The table lists the basal-plane Drude plasma energy, minimum optical phonon frequency and maximum zone-centre phonon frequency without LO shift of 10 crystals of space group P-6m2, calculated with PBE in VASP.

| crystal | basal-plane Drude plasma energy (eV) | min. optical phonon at Γ (cm⁻¹) | max. phonon at Γ, no LO shift (cm⁻¹) |
|---|---|---|---|
| Cu2PdSn | 7.08 | 72.11 | 260 |
| ZrWSi2 | 4.60 | 141.95 | 450 |
| NbVC2 | 4.54 | 275.91 | 743 |
| TaVC2 | 4.53 | 246.71 | 769 |
| Al2CoCu | 4.42 | 110.08 | 354 |
| ZrWGe2 | 4.30 | 123.45 | 262 |
| VWC2 | 4.20 | 242.51 | 739 |
| ZrMoN2 | 3.40 | 120.49 | 597 |
| ZrWC2 | 2.80 | 160.06 | 726 |
| TaNbP2 | 1.84 | 182.55 | 392 |

Knowing the basal-plane Drude plasma energy of a crystal in this table tells little about its minimum optical phonon frequency. The series ZrWC2 2.80 eV, ZrWSi2 4.60 eV, ZrWGe2 4.30 eV changes only one element down a group. The basal-plane Drude plasma energy rises at some steps and falls at others.